The table below lists the density of states near the Fermi level, Fermi velocity and mean nearest-neighbour distance of 18 crystals that contain silver, all calculated with rSCAN in VASP.

| crystal | DOS within 0.2 eV of the Fermi level (states/eV per atom) | mean Fermi velocity (×10⁵ m/s) | mean nearest-neighbour distance (Å) |
|---|---|---|---|
| LiAlAg2 (Heusler) | 0.260 | 12.7 | 2.72 |
| Cu3Ag (Cmmm) | 0.285 | 10.5 | 2.63 |
| LiInAg2 (Heusler) | 0.265 | 13.0 | 2.85 |
| AgAu (P4/mmm) | 0.282 | 12.9 | 2.90 |
| Al2CuAg (P-6m2) | 0.224 | 9.2 | 2.62 |
| Al2NiAg (Heusler) | 0.225 | 11.0 | 2.62 |
| MgInAg2 (Heusler) | 0.202 | 14.4 | 2.90 |
| Ag3Pt (P2/m) | 0.310 | 8.8 | 2.78 |
| MgZnAg2 (Heusler) | 0.251 | 13.9 | 2.78 |
| FeAg (P4/mmm) | 0.603 | 5.4 | 2.72 |
| InAg3 (Cu3Au type) | 0.286 | 13.0 | 2.96 |
| Ag3Au (Cu3Au type) | 0.256 | 11.1 | 2.90 |
| LiLaAg2 (P4/mmm) | 0.644 | 5.3 | 3.12 |
| YAg (CsCl type) | 0.597 | 6.0 | 3.14 |
| Ag3Sb (Cu3Au type) | 0.276 | 11.1 | 3.01 |
| HfAg (P4/nmm) | 0.512 | 4.7 | 2.88 |
| AgW3 (R-3m) | 0.546 | 5.0 | 2.66 |
| LaAg (CsCl type) | 0.869 | 5.2 | 3.30 |

As a general pattern, the density of states near the Fermi level tends to be lower where the Fermi velocity is higher. Some crystals may not follow it. Exceptions do occur, such as InAg3 compared with Al2CuAg. With 13.0 ×10⁵ m/s against 9.2 ×10⁵ m/s, InAg3 has the higher Fermi velocity, but its density of states near the Fermi level (0.286 states/eV per atom) is higher than that of Al2CuAg (0.224 states/eV per atom).

Of the crystals listed, 3 contain indium. Their mean Fermi velocity is 13.5 ×10⁵ m/s, while the others have a mean of 8.9 ×10⁵ m/s. Looking down the column, MgInAg2 has the highest Fermi velocity in the table (14.4 ×10⁵ m/s), while HfAg has the lowest (4.7 ×10⁵ m/s).